Listed below are 7 crystals of space group P4mm that contain oxygen with their minimum direct gap and lattice parameter a, each worked out in VASP 6.6.1 with HSE06.

<table>
<tr><th>crystal</th><th>minimum direct gap (eV)</th><th>a (Å)</th></tr>
<tr><td>RbNbO3</td><td>4.149</td><td>3.802</td></tr>
<tr><td>CsNbO3</td><td>3.930</td><td>3.812</td></tr>
<tr><td>LiNbO3</td><td>4.205</td><td>3.885</td></tr>
<tr><td>NaNbO3</td><td>4.080</td><td>3.900</td></tr>
<tr><td>AgNbO3</td><td>3.201</td><td>3.922</td></tr>
<tr><td>KNbO3</td><td>3.901</td><td>3.956</td></tr>
<tr><td>BaNbNO2</td><td>3.258</td><td>4.024</td></tr>
</table>

No crystal here goes above the lattice parameter a of BaNbNO2, which is 4.024 Å, or below that of RbNbO3, which is 3.802 Å. The lattice parameter a and the minimum direct gap mostly pull in opposite directions here: a larger lattice parameter a usually comes with a smaller minimum direct gap.

Not every crystal fits, though. LiNbO3 has a larger lattice parameter a than RbNbO3 (3.885 Å against 3.802 Å), yet a larger minimum direct gap (4.205 eV against 4.149 eV). Swapping one element for the next heavier one in its group does not change the lattice parameter a consistently, as this series shows: LiNbO3 3.885 Å, NaNbO3 3.900 Å, KNbO3 3.956 Å, RbNbO3 3.802 Å, CsNbO3 3.812 Å.